Calculated band gap, electronic permittivity and formation energy of crystals that contain zirconium

None of the numbers below were measured. The band gap, electronic permittivity and formation energy of these 9 crystals that contain zirconium were calculated with r2SCAN+D3(BJ)-ATM in the unnamed plane-wave code.

\begin{tabular}{lrrr}
\hline
crystal & band gap (eV) & electronic relative permittivity & formation energy (eV/atom) \\
\hline
Zr3TiN4O2 (Amm2) & 1.579 & 5.821 & -2.30 \\
SrZrO3 (I4/mcm) & 4.257 & 4.248 & -3.63 \\
Sr2ZrTiO6 (I4/m) & 3.135 & 4.838 & -3.56 \\
Zr2TiZn3N6 (P31m) & 2.049 & 8.600 & -1.12 \\
BaSrZr2O6 (I-42m) & 4.078 & 4.373 & -3.63 \\
Zr2SiGeO8 (I-4m2) & 5.265 & 4.008 & -3.13 \\
ZrTiO4 (I-4m2) & 2.621 & 5.076 & -3.50 \\
BaZrO3 (I4/mcm) & 3.763 & 4.484 & -3.64 \\
ZrTi3N4O2 (Amm2) & 1.061 & 7.130 & -2.20 \\
\hline
\end{tabular}

Here band gap and electronic permittivity pull in opposite directions. Where the band gap is larger, the electronic permittivity is usually lower. Zr2TiZn3N6 and Zr3TiN4O2 go against this trend. Zr2TiZn3N6 has the larger band gap (2.049 eV against 1.579 eV), yet its electronic permittivity is higher, at 8.600 against 5.821. Keep in mind that some of these crystals exist only on paper, and calculations like these cannot show whether all of them can be made.